# Mean nearest-neighbour distance and density for a set of crystals that contain germanium

Below are 9 crystals that contain germanium with their mean nearest-neighbour distance and density, as calculated using VASP 6.6.1 with PBEsol. The column for mean atomic mass follows from each formula and is not an output of the calculations.

```
crystal,mean nearest-neighbour distance (Å),mean atomic mass (u),density (g/cm³)
GeSn (Pmna),2.56,95.7,5.59
ZrNiGe (Pnma),2.51,74.2,8.08
SiGe2Sn (P31m),2.45,73.0,4.89
Si3Ge13 (P3m1),2.42,64.3,4.81
Si2GeSn (P2_1/m),2.43,61.9,4.29
Hf3Ge3N8 (Pm),1.91,61.8,7.15
GeSeS (Cc),2.28,61.2,4.03
LaGe2BiO6 (R-3m),2.00,58.9,5.23
Zn2GePbO6 (R3),1.96,50.7,7.67
```

By and large, mean nearest-neighbour distance increases along with mean atomic mass across these crystals. Against the tendency, Hf3Ge3N8 shows a higher mean atomic mass than LaGe2BiO6 (61.8 u vs. 58.9 u), while its mean nearest-neighbour distance is smaller (1.91 Å vs. 2.00 Å). The largest mean nearest-neighbour distance in the table belongs to GeSn (2.56 Å), the smallest to Hf3Ge3N8 (1.91 Å). Close in mean atomic mass (61.9 u vs. 61.8 u), Si2GeSn and Hf3Ge3N8 still differ clearly in mean nearest-neighbour distance: 2.43 Å against 1.91 Å.